For 6 crystals of the WC type that contain platinum, we calculate the mean nearest-neighbour distance, Fermi velocity and lattice parameter c with PBE, running the calculations in ABINIT, and collect the results in the table below. We take the mean atomic mass straight from each formula rather than from the calculations.

| crystal | mean nearest-neighbour distance (Å) | mean atomic mass (u) | mean Fermi velocity (×10⁵ m/s) | c (Å) |
|---|---|---|---|---|
| CdPt | 2.87 | 153.7 | 6.795 | 4.591 |
| AgPt | 2.80 | 151.5 | 8.219 | 4.846 |
| PtMo | 2.79 | 145.5 | 5.491 | 4.527 |
| CuPt | 2.69 | 129.3 | 7.280 | 4.357 |
| MgPt | 2.73 | 109.7 | 8.048 | 4.228 |
| LiPt | 2.65 | 101.0 | 8.673 | 4.237 |

The largest lattice parameter c belongs to AgPt (4.846 Å) and the smallest to MgPt (4.228 Å). Crystals with a larger lattice parameter c mostly have a higher mean atomic mass as well. With a lattice parameter c of 4.846 Å, AgPt outranks CdPt at 4.591 Å. Its mean atomic mass, however, comes out lower: 151.5 u for AgPt against 153.7 u for CdPt.